## Results for crystals of three elements: formation energy and elastic constant C13

This table covers 9 crystals of three elements. The formation energy and elastic constant C13 shown for each were computed with PET-OMat-S, and the runs were done in UPET.

```
crystal	structure	formation energy (eV/atom)	C13 (GPa)
Mg5HgS6	P3m1	-1.205	37.76
Ga5PtW2	P4/mmm	0.132	92.74
Ti2NiRu	P4/mmm	-0.542	142.75
Ti4MoN5	P-6m2	-1.325	122.49
GaPb6Bi	R-3m	0.071	30.65
Al2Cu3Ru3	R-3m	-0.091	123.84
Ni3Cu3Si2	R-3m	-0.213	111.36
InCo2Cu	P3m1	0.380	86.72
Mg5SeS4	R3m	-1.384	35.33
```

The formation energy spans from -1.384 eV/atom for Mg5SeS4 to 0.380 eV/atom for InCo2Cu. The elastic constant C13 and the formation energy do not show any clear connection across these crystals.